### Maximum gap near the Fermi level, distance to the site's neighbours and change in volume per atom of niobium-doped crystals

Unnamed-code calculations at the PBEsol level were carried out for 15 niobium-doped crystals, and the resulting maximum gap near the Fermi level, distance to the site's neighbours and change in volume per atom are tabulated below.

```
crystal      crystal structure                      defect  max. gap near the Fermi level (eV)  mean distance to neighbours (Å)  change in volume (%)
Ti2GaPt2Sb               I-42d  Nb-doped, cell of 24 atoms                               0.752                           2.8799                  0.54
AlN                   wurtzite  Nb-doped, cell of 48 atoms                               2.919                           2.0843                  1.30
SiN2                      Pa-3  Nb-doped, cell of 48 atoms                               1.859                           2.0767                  2.92
ZrHfSi2O8                   Cm  Nb-doped, cell of 36 atoms                               3.175                           2.0375                  3.37
Zr3HfO8                  I-42m  Nb-doped, cell of 24 atoms                               3.336                           2.0044                 -0.28
ZrO2                  P4_2/nmc  Nb-doped, cell of 24 atoms                               3.433                           1.9991                 -0.83
HfTiO4                   I-4m2  Nb-doped, cell of 30 atoms                               2.608                           1.9951                  1.43
MgTiTa2O8                   P2  Nb-doped, cell of 24 atoms                               2.702                           1.9924                 -0.06
CaTa4O11                P6_322  Nb-doped, cell of 32 atoms                               3.409                           1.9888                  0.00
SrTa2O6                 P4/mmm  Nb-doped, cell of 36 atoms                               1.998                           1.9829                  0.00
Zr2HfGeO8                   Pm  Nb-doped, cell of 24 atoms                               3.605                           1.9767                 -1.20
Zr2HfSnS2O6               Fmm2  Nb-doped, cell of 24 atoms                               1.581                           1.9276                 -1.62
YTaO4                     C2/c  Nb-doped, cell of 24 atoms                               3.734                           1.8963                  0.01
BiVO4                 I4_1/amd  Nb-doped, cell of 36 atoms                               2.271                           1.8379                  1.59
Sr3V2O8                   R-3m  Nb-doped, cell of 26 atoms                               3.687                           1.8322                  2.92
```

The largest change in volume per atom in the table is found for Nb-doped ZrHfSi2O8 (3.37 %), the smallest for Nb-doped Zr2HfSnS2O6 (-1.62 %). The values in the table give no indication of a clear link between the distance to the site's neighbours and the change in volume per atom. The distance to the site's neighbours of Nb-doped HfTiO4 (1.9951 Å) is nearly the same as that of Nb-doped Zr2HfGeO8 (1.9767 Å), but the change in volume per atom differs clearly: 1.43 % against -1.20 %.